**Crystals that contain tungsten: density and volume per atom**

This log entry collects the density and volume per atom of 10 crystals that contain tungsten, calculated at the rSCAN level in VASP. For reference, the mean atomic mass is read off the formula rather than calculated.

| crystal | structure | mean atomic mass (u) | density (g/cm³) | volume per atom (Å³) |
|---|---|---|---|---|
| WPbO4 | I4_1/a | 75.84 | 8.540 | 14.746 |
| Al10WMo | P321 | 45.80 | 5.036 | 15.101 |
| WSi | WC type | 105.96 | 11.841 | 14.859 |
| NbW4MoSi8Ge4 | Amm2 | 79.97 | 9.398 | 14.130 |
| NbWSb2 | P-6m2 | 130.07 | 10.583 | 20.407 |
| TaW2N3 | P-6m2 | 98.44 | 15.713 | 10.403 |
| TiNiRuW | F-43m | 97.87 | 11.651 | 13.948 |
| Mn3WO6 | R-3 | 44.46 | 6.289 | 11.741 |
| Ta2WMo2 | Fmmm | 147.53 | 14.836 | 16.512 |
| WSi2 | I4/mmm | 80.00 | 9.921 | 13.391 |

Looking down the density column, the values run from 5.036 g/cm³ for Al10WMo to 15.713 g/cm³ for TaW2N3. There is a general tendency for a higher density to come with a higher mean atomic mass.

An exception is TaW2N3 against NbWSb2. Its density is higher (15.713 g/cm³ against 10.583 g/cm³), yet its mean atomic mass is lower (98.44 u against 130.07 u). NbWSb2 is less dense than TaW2N3 even though its atoms are heavier. The reason is that they take up more room, 20.407 Å³ per atom against 10.403 Å³.